### Crystals that contain sulfur and their mean nearest-neighbour distance, band gap and density

Calculations with r2SCAN in the unnamed code provide the mean nearest-neighbour distance, band gap and density of 10 crystals that contain sulfur, which are given in the table below.

```
crystal       structure  mean nearest-neighbour distance (Å)  band gap (eV)  density (g/cm³)
Li2S       antifluorite                                2.464           3.87              1.7
NaMgAlS3           C2/c                                2.336           2.86              2.2
MnS               I-4m2                                2.401           2.15              3.4
Na2HgSI          P4/mmm                                2.867           0.00              4.4
LiAgS          P4_2/mmc                                2.602           0.66              4.5
Zn4TeS3           P-43m                                2.393           1.72              4.6
Sc2BiSbS4            C2                                2.592           0.00              4.7
In2CdS4          spinel                                2.568           1.77              4.8
ScTaS2            P-6m2                                2.502           0.00              6.0
TlNi2S2          I4/mmm                                2.452           0.00              7.0
```

The density is highest for TlNi2S2, at 7.0 g/cm³, and lowest for Li2S, at 1.7 g/cm³. In general, a higher density goes together with a smaller band gap. Not every pair follows this pattern. For In2CdS4 the density is 4.8 g/cm³ and for Na2HgSI it is 4.4 g/cm³, so In2CdS4 has the higher density, yet the band gap of In2CdS4, 1.77 eV, is larger than the 0.00 eV of Na2HgSI.